Crystals that contain lanthanum: calculated mean nearest-neighbour distances

Using r2SCAN in the unnamed code, we computed the mean nearest-neighbour distances of 11 crystals that contain lanthanum. The table summarizes what came out. Unlike the other columns, the mean atomic mass needs no calculation, since the formula alone determines it.

| crystal | structure | mean nearest-neighbour distance (Å) | mean atomic mass (u) |
|---|---|---|---|
| LaLuAl2O6 | I-42m | 1.991 | 46.4 |
| LaNbAlPbO6 | F-43m | 2.088 | 56.2 |
| LaY2ScO6 | P3m1 | 2.254 | 45.8 |
| La2O3 | R-3 | 2.385 | 65.2 |
| LaNbSe4 | I4_1/a | 2.529 | 91.3 |
| La2Ga5In5Ni | I-4m2 | 2.743 | 96.9 |
| LaGa2 | P6/mmm | 2.768 | 92.8 |
| La3ScO | Pm-3m | 2.776 | 95.5 |
| LaTaTe4 | Cmc2_1 | 2.837 | 138.4 |
| LaInGe | P6_3/mmc | 2.900 | 108.8 |
| LaPdSn | half-Heusler | 2.971 | 121.3 |

The table shows a positive tendency between mean atomic mass and mean nearest-neighbour distance. A higher mean atomic mass mostly comes with a larger mean nearest-neighbour distance. When LaLuAl2O6 and LaY2ScO6 are compared, the tendency is reversed: LaLuAl2O6 has the higher mean atomic mass, 46.4 u against 45.8 u, yet its mean nearest-neighbour distance is smaller, 1.991 Å against 2.254 Å. Of the crystals listed, LaPdSn has the largest mean nearest-neighbour distance (2.971 Å) and LaLuAl2O6 has the smallest mean nearest-neighbour distance (1.991 Å).